The following table contains the minimum direct gaps of 9 crystals that contain antimony. These values were obtained by calculation with PBE+D3(BJ), run in SIESTA. These calculations were based on structures that had earlier been relaxed with PBEsol. The mean atomic mass did not come from the calculations. It was obtained directly from the formula of each crystal.

| crystal | structure | minimum direct gap (eV) | mean atomic mass (u) |
|---|---|---|---|
| BaSb2O6 | P-31m | 3.2 | 53.0 |
| B3SbAsP | Cm | 1.1 | 43.3 |
| Al3SbAsP | Cm | 0.9 | 51.4 |
| Al5In2Sb4AsP2 | Cm | 0.7 | 70.6 |
| ZnSb2O6 | P4_2/mnm | 0.6 | 45.0 |
| Al4Sb2AsP | R3m | 0.6 | 57.2 |
| Ga3SbAsP | Cm | 0.5 | 72.8 |
| Al5Sb4As | R3m | 0.5 | 69.7 |
| AlIn2Sb3 | I-4m2 | 0.3 | 103.7 |

Of the crystals in the table, BaSb2O6 had the largest minimum direct gap, at 3.2 eV, and AlIn2Sb3 the smallest, at 0.3 eV. The mean atomic mass and the minimum direct gap generally moved in opposite directions: a higher mean atomic mass mostly went with a smaller minimum direct gap. One exception was BaSb2O6, whose mean atomic mass of 53.0 u was higher than the 45.0 u of ZnSb2O6, while its minimum direct gap, 3.2 eV, was larger than that of ZnSb2O6, 0.6 eV. The series B3SbAsP 1.1 eV, Al3SbAsP 0.9 eV, Ga3SbAsP 0.5 eV differed only in one element, taken from successive rows of the same group, and showed a drop in minimum direct gap at each step. Splitting the table gave a mean minimum direct gap of 0.6 eV for the 5 crystals that contain aluminium and of 1.4 eV for the others.